The values in the table were not taken from experiment but calculated with PET-OMat-S in UPET 0.3.1: they gave the bulk modulus, transverse speed of sound and elastic constant C44 of 15 crystals that contain nickel. The mean atomic mass needed no calculation of the kind described above, since it followed from the formula alone.

| crystal | bulk modulus (GPa) | transverse speed of sound (km/s) | C44 (GPa) | mean atomic mass (u) |
|---|---|---|---|---|
| Ni2PCl (P-4m2) | 78 | 2.17 | 17.82 | 46.0 |
| Cr5NiTe6 (P-3m1) | 49 | 1.89 | 28.96 | 90.4 |
| In3Ni6Cu2Ag (P-6m2) | 112 | 2.24 | 31.89 | 77.6 |
| Ni3Ag4Ir (R3m) | 145 | 2.09 | 36.00 | 100.0 |
| NiMo2 (I4/mmm) | 217 | 2.25 | 40.15 | 83.5 |
| Ni4N (Pm-3m) | 201 | 2.82 | 46.36 | 49.8 |
| NaNi2 (cubic Laves) | 84 | 3.00 | 53.20 | 46.8 |
| Hf2NiRu (P4/mmm) | 167 | 2.12 | 58.58 | 129.2 |
| Y2NiSi3 (P-6m2) | 94 | 3.04 | 61.00 | 53.5 |
| CoNi2Pd (R3m) | 183 | 2.94 | 71.58 | 70.7 |
| Nb8AlNi2Si (P422) | 176 | 3.17 | 86.10 | 76.3 |
| Co2NiIr (R-3m) | 203 | 3.02 | 95.07 | 92.2 |
| AlNi6Au (P4/mmm) | 183 | 2.65 | 101.65 | 72.0 |
| Co2NiPd (P4/mmm) | 173 | 2.91 | 113.52 | 70.7 |
| Fe4CoNi5 (P4/mmm) | 174 | 3.16 | 122.32 | 57.6 |

When the crystals were compared by transverse speed of sound and by elastic constant C44, a higher transverse speed of sound was mostly matched by a higher elastic constant C44. This did not hold for NaNi2 and AlNi6Au. Although the transverse speed of sound was higher for NaNi2 (3.00 km/s) than for AlNi6Au (2.65 km/s), the elastic constant C44 of NaNi2 (53.20 GPa) was lower than that of AlNi6Au (101.65 GPa).

A useful comparison was that of CoNi2Pd with Co2NiPd. Their transverse speeds of sound of 2.94 km/s and 2.91 km/s were almost equal, while their elastic constants C44 of 71.58 GPa and 113.52 GPa were not. For the 4 entries that contain cobalt, the mean elastic constant C44 came to 100.62 GPa, whereas the other entries gave 51.06 GPa. The elastic constant C44 was highest for Fe4CoNi5 and lowest for Ni2PCl, with values of 122.32 GPa and 17.82 GPa.